A table of density, elastic constant C33, band gap and volume per atom for crystals of space group P3m1

The 7 crystals of space group P3m1 in the following table are characterised by their density, elastic constant C33, band gap and volume per atom, each value being the result of a calculation with rVV10 in the unnamed code.

| crystal | density (g/cm³) | C33 (GPa) | band gap (eV) | volume per atom (Å³) |
|---|---|---|---|---|
| BaAlSiH | 3.75 | 67 | 0.8 | 21.404 |
| SrAlSiH | 3.09 | 65 | 0.7 | 19.324 |
| CaAlSiH | 2.27 | 62 | 0.5 | 17.608 |
| ScGe2SbTe5 | 5.74 | 66 | 0.4 | 30.520 |
| Zr4Te3Se3S2 | 5.33 | 37 | 0.0 | 27.237 |
| Hf2TeSe2S | 7.10 | 42 | 0.0 | 26.290 |
| Bi5AsTe3Se3 | 7.46 | 47 | 0.0 | 32.274 |

Of the crystals listed, BaAlSiH has the highest elastic constant C33, 67 GPa, and Zr4Te3Se3S2 the lowest, at 37 GPa. The band gap and the elastic constant C33 tend to go together: where the band gap is larger, the elastic constant C33 is mostly higher as well. The tendency does not hold everywhere. Compared with ScGe2SbTe5, SrAlSiH has the larger band gap (0.7 eV against 0.4 eV) but an elastic constant C33 that is lower, 65 GPa against 66 GPa. These results do not establish that each crystal can be made, since calculations of this kind cannot show that. Some of the crystals exist only on paper.